Below you will find 20 crystals that contain sulfur, together with their density and volume per atom. These numbers were calculated using VASP and r2SCAN+rVV10. The mean atomic mass is fixed by the formula alone, so it does not depend on the calculations. These results do not show whether each crystal can be made in practice, and some of them are known only on paper.

| crystal | mean atomic mass (u) | density (g/cm³) | volume per atom (Å³) |
|---|---|---|---|
| CoC2S2N2 (C2/m) | 25.0 | 2.788 | 14.90 |
| V2SiS2N2 (P-6m2) | 31.7 | 4.585 | 11.49 |
| NbS2 (R3m) | 52.3 | 4.444 | 19.56 |
| NbMoS4 (Cm) | 52.8 | 4.711 | 18.63 |
| MoS2 (P6_3mc) | 53.4 | 4.976 | 17.81 |
| CdZnS2 (P-3m1) | 60.5 | 4.611 | 21.78 |
| ZrHfS4 (P3m1) | 66.3 | 4.828 | 22.81 |
| VPt2S6 (C2/m) | 70.4 | 6.368 | 18.35 |
| Pb3SO6 (Cmcm) | 75.0 | 7.208 | 17.27 |
| W3MoS8 (Imm2) | 75.3 | 6.925 | 18.06 |
| VSn2Se5S (Cm) | 79.5 | 5.414 | 24.37 |
| WS2 (Pa-3) | 82.7 | 8.075 | 17.00 |
| HfPtS4 (P-3m1) | 83.6 | 6.742 | 20.60 |
| Sn2SeS (Pmm2) | 87.1 | 5.608 | 25.80 |
| TaInS2 (P-6m2) | 90.0 | 7.248 | 20.61 |
| HgGeS (P3m1) | 101.8 | 6.743 | 25.06 |
| CdPbSeS (R3m) | 107.7 | 7.319 | 24.43 |
| BiAsTe2S (R3m) | 114.2 | 6.627 | 28.62 |
| Pb4Se3S (Pmm2) | 137.2 | 8.086 | 28.18 |
| Bi2Te2S (R3m) | 141.0 | 7.392 | 31.69 |

Of the crystals in the table, Pb4Se3S has the highest density, at 8.086 g/cm³, and CoC2S2N2 has the lowest, at 2.788 g/cm³. Broadly speaking, where the mean atomic mass is higher, the density is higher as well.

Not every pair follows this. The density of BiAsTe2S (6.627 g/cm³) is lower than that of WS2 (8.075 g/cm³), even though BiAsTe2S has a higher mean atomic mass, 114.2 u against 82.7 u. You might expect the heavier atoms of BiAsTe2S to make it denser than WS2. It is less dense, however, because its volume per atom is larger (28.62 Å³ against 17.00 Å³). Density is mean atomic mass over volume per atom, so the larger volume wins. Averaged over the 3 crystals that contain lead, the density is 7.538 g/cm³, compared with 5.770 g/cm³ for the remaining crystals.